Using VASP at the AM05 level, the shear modulus and product of resistivity and mean free path were obtained for 12 elemental crystals. They are listed below.

```
crystal,structure,shear modulus (GPa),resistivity × mean free path (×10⁻¹⁶ Ω m²)
Ag,fcc,35,8.35
Li,bcc,4,9.50
Sr,hcp,7,29.53
Rh,fcc,180,3.21
Ti,P6/mmm,65,13.68
Rb,bcc,1,25.83
Ni,fcc,109,3.84
Ti,fcc,38,5.27
K,fcc,1,22.46
Ca,fcc,8,12.13
Ir,fcc,251,3.66
Ru,hcp,225,4.57
```

Crystals with a larger product of resistivity and mean free path mostly have a lower shear modulus. The tendency does not hold for Sr and K. Although Sr has the larger product of resistivity and mean free path of the two (29.53 ×10⁻¹⁶ Ω m², 22.46 ×10⁻¹⁶ Ω m²), its shear modulus of 7 GPa is higher than the 1 GPa of K.